Listed below are the defect formation energy and density of states near the Fermi level of 10 point defects in crystals that contain titanium. All values were calculated with PBE in Quantum ESPRESSO 7.5.

```
crystal      crystal structure                                                             defect  defect formation energy (eV)  DOS within 0.4 eV of the Fermi level (states/eV per atom)
ScTiN2                    Pmmn                                       Ti vacancy, cell of 31 atoms                         4.378                                                        0.2
Ti4TeS3                  P-6m2                          S vacancy (site 1 of 2), cell of 31 atoms                         4.189                                                        0.8
TiVO4                     Cmmm                 O vacancy (next to 2 Ti and 1 V), cell of 23 atoms                         3.719                                                        0.5
HfTiSi4                   F222                                       Hf vacancy, cell of 35 atoms                         3.661                                                        0.4
HfTi3CN3                P4/mmm                         N vacancy (next to 6 Ti), cell of 31 atoms                         2.028                                                        0.3
Zr2TiN3                 I4/mmm                                       Ti vacancy, cell of 29 atoms                         1.984                                                        0.3
TiNb2MoN4                 P3m1                  Mo-on-Nb antisite (site 2 of 2), cell of 32 atoms                         1.048                                                        0.4
TiTa2Si4Ge2                 C2  Ti-on-Si antisite (next to 5 Si, 2 Ta and 3 Ti), cell of 27 atoms                         1.025                                                        0.4
TiMoSi2                 Pmn2_1                                Mo-on-Ti antisite, cell of 32 atoms                         0.981                                                        0.6
ZrTiN2                    R-3m                                Ti-on-Zr antisite, cell of 28 atoms                         0.108                                                        0.4
```

Among these crystals, the Ti vacancy in ScTiN2 has the highest defect formation energy, at 4.378 eV, and the Ti-on-Zr antisite in ZrTiN2 the lowest defect formation energy, at 0.108 eV. The defect formation energy and the density of states near the Fermi level show no clear relation in this table. Energies are reported for neutral defects, taking the pure elements as the source and sink of atoms.